Sheets that contain tellurium: energy above the bulk, density of states near the Fermi level, mean nearest-neighbour distance and layer spacing

The table lists 11 sheets that contain tellurium. For each, it gives the energy above the bulk, density of states near the Fermi level, mean nearest-neighbour distance and layer spacing. All values were calculated with PBE+D3(BJ) in the unnamed code.

<table>
<tr><th>crystal</th><th>form</th><th>energy above the bulk (J/m²)</th><th>DOS within 0.2 eV of the Fermi level (states/eV per atom)</th><th>mean nearest-neighbour distance (Å)</th><th>layer spacing (Å)</th></tr>
<tr><td>ZrTiTe2N</td><td>3 layers</td><td>0.60</td><td>0.41</td><td>2.475</td><td>9.83</td></tr>
<tr><td>WMo3Te6Se2</td><td>2 layers</td><td>0.57</td><td>0.29</td><td>2.662</td><td>13.20</td></tr>
<tr><td>WMoTe4</td><td>3 layers</td><td>0.59</td><td>0.25</td><td>2.741</td><td>6.78</td></tr>
<tr><td>Ni2TeSe</td><td>3 layers</td><td>0.96</td><td>1.04</td><td>2.398</td><td>5.50</td></tr>
<tr><td>ReTeS</td><td>3 layers</td><td>0.66</td><td>0.83</td><td>2.502</td><td>6.70</td></tr>
<tr><td>WTe2</td><td>3 layers</td><td>0.59</td><td>0.20</td><td>2.747</td><td>6.85</td></tr>
<tr><td>Cu2TeS</td><td>4 layers</td><td>0.87</td><td>0.62</td><td>2.373</td><td>5.44</td></tr>
<tr><td>BaZrTe6</td><td>2 layers</td><td>0.55</td><td>0.37</td><td>3.089</td><td>13.01</td></tr>
<tr><td>Nb2TeS3</td><td>2 layers</td><td>0.58</td><td>0.76</td><td>2.513</td><td>6.40</td></tr>
<tr><td>PtTeSe</td><td>3 layers</td><td>0.91</td><td>0.27</td><td>2.605</td><td>4.97</td></tr>
<tr><td>ZrTeSe</td><td>5 layers</td><td>0.52</td><td>0.25</td><td>2.750</td><td>6.35</td></tr>
</table>

BaZrTe6 has the largest mean nearest-neighbour distance in the table, at 3.089 Å. Cu2TeS has the smallest, at 2.373 Å. The mean nearest-neighbour distance and the energy above the bulk tend to move in opposite directions. A larger mean nearest-neighbour distance usually comes with a lower energy above the bulk.

PtTeSe and ZrTiTe2N break this trend. PtTeSe has the larger mean nearest-neighbour distance of the two, 2.605 Å against 2.475 Å. Yet its energy above the bulk is higher: 0.91 J/m² against 0.60 J/m². A further exception follows. For WTe2, the mean nearest-neighbour distance is 2.747 Å. For WMo3Te6Se2, it is 2.662 Å. So WTe2 has the larger mean nearest-neighbour distance. But the energy above the bulk of WTe2 is higher, at 0.59 J/m² against 0.57 J/m² for WMo3Te6Se2.